# Substitution energy, change in volume per atom and distance to the site's neighbours: results for gallium-doped crystals that contain germanium

Below are 10 gallium-doped crystals that contain germanium with their substitution energy, change in volume per atom and distance to the site's neighbours. We computed them with MACE-MPA-0, using MACE.

| crystal | crystal structure | defect | substitution energy (eV) | change in volume (%) | mean distance to neighbours (Å) |
|---|---|---|---|---|---|
| GeSn | R-3m | Ga-doped, cell of 28 atoms | -0.190 | -1.868 | 2.590 |
| Ge2SiN4 | I-42d | Ga-doped, cell of 28 atoms | -0.012 | -0.244 | 1.930 |
| SiGe4 | R3m | Ga-doped, cell of 30 atoms | 0.172 | 0.132 | 2.455 |
| SiGe5 | C2/m | Ga-doped, cell of 24 atoms | 0.116 | 0.144 | 2.446 |
| Si3Ge3N8 | Cc | Ga-doped, cell of 28 atoms | 0.068 | 0.379 | 1.900 |
| FeGe | P2_13 | Ga-doped, cell of 32 atoms | -0.062 | 0.403 | 2.700 |
| Si7Ge | R3m | Ga-doped, cell of 32 atoms | 0.351 | 0.684 | 2.386 |
| Mn3Ge | P6_3/mmc | Ga-doped, cell of 24 atoms | 0.153 | 0.703 | 2.580 |
| HfGeO4 | Cmmm | Ga-doped, −0.8% biaxial strain in the (010) plane, cell of 24 atoms | 0.612 | 0.718 | 2.002 |
| Si5GeN8 | I-4 | Ga-doped, cell of 28 atoms | 2.207 | 1.595 | 1.934 |

Ga-doped Si5GeN8 has the largest change in volume per atom, at 1.595 %. Ga-doped GeSn has the smallest change in volume per atom, at -1.868 %. A larger change in volume per atom tends to go with a higher substitution energy. Not all crystals follow this. Ga-doped FeGe has a larger change in volume per atom than Ga-doped SiGe4, 0.403 % against 0.132 %. Its substitution energy, -0.062 eV, is still lower than the 0.172 eV of Ga-doped SiGe4. All defects are neutral, and their energies refer to exchange of atoms with the pure elements.